The following mean nearest-neighbour distance and formation energy values were obtained from MACE 0.3.16 calculations with MACE-MPA-0. The set comprised 10 crystals that contain germanium.

```
crystal,structure,mean nearest-neighbour distance (Å),formation energy (eV/atom)
WGeC2,P3m1,1.98,0.41
Si2Ge3C,P3m1,2.19,0.35
SiGe7,C2/m,2.43,0.00
WMoSi2Ge2,Aem2,2.62,-0.22
CaNi2Ge2,I4/mmm,2.52,-0.55
TiPdGe,P-62m,2.58,-0.68
HfSi3GeSnN8,Pm,1.80,-0.69
Ca3GeS,Pnma,2.81,-1.13
Zn4GeSn3O12,Cm,1.91,-1.54
HfSi2GeO8,P3,1.67,-2.77
```

The formation energy and the mean nearest-neighbour distance appeared unrelated for this set. The formation energy was highest for WGeC2 (0.41 eV/atom) and lowest for HfSi2GeO8 (-2.77 eV/atom).

These calculations did not establish whether every crystal listed could be made. Some of them existed only on paper.